# Results for crystals that contain tungsten: effective hole mass and volume per atom

This table gives calculated values of the effective hole mass and volume per atom for 13 crystals that contain tungsten. All calculations were carried out with rev-vdW-DF2 in VASP 6.6.1. Not all of these crystals are necessarily obtainable in practice. Some exist only on paper, and calculations like these cannot settle the question.

```
crystal    structure  hole mass (mₑ)  volume per atom (Å³)
WMoSeS3           Pm            0.78                  18.5
CrWSe4         P-6m2            1.40                  19.7
WMoTe3S         P3m1            1.10                  23.3
W4Se7S            Cm            0.88                  20.3
WMoSe3S       P2_1/m            0.94                  20.0
WMo3O8          Pmm2            0.50                  11.5
WBr2O2          Pmma            1.15                  25.0
W4Se5S3         P3m1            0.86                  19.6
WTe2             R3m            1.33                  25.7
W2SeS3          Imm2            0.75                  18.7
W2TeSe3         P3m1            1.05                  21.7
W3MoS12           P4            3.03                  24.1
WMo3Se2S6       Imm2            0.82                  18.6
```

As the volume per atom becomes larger, the effective hole mass mostly becomes larger too, with some exceptions. The trend does not hold everywhere. Compare WMoTe3S and CrWSe4, with a volume per atom of 23.3 Å³ and 19.7 Å³ respectively. Although WMoTe3S has the larger volume per atom, its effective hole mass of 1.10 mₑ is smaller than the 1.40 mₑ found for CrWSe4.

A further exception is WTe2 compared with W3MoS12: WTe2 has the larger volume per atom (25.7 Å³ against 24.1 Å³), yet its effective hole mass is smaller (1.33 mₑ against 3.03 mₑ). At the top of the range for volume per atom is WTe2, with 25.7 Å³. At the bottom is WMo3O8, with 11.5 Å³. Averaged over the 3 crystals that contain tellurium, the volume per atom is 23.6 Å³. The remaining crystals average 19.6 Å³.